We calculated the density and lattice parameter a of 7 crystals of space group I4/mmm that contain titanium. The method was PW91, and the program was SIESTA. The results are in the table.

```
crystal,density (g/cm³),a (Å)
Ti,4.60,3.39
Zr2TiN3,6.56,3.19
TiTaMo10,10.24,4.49
HfTi2N3,8.34,3.09
Ba2TiO4,5.86,4.04
Sr2TiO4,4.89,3.92
TiAl3,3.34,3.85
```

TiTaMo10 had the largest lattice parameter a in the table, 4.49 Å. HfTi2N3 had the smallest, 3.09 Å. Density and lattice parameter a showed no clear relation in this table.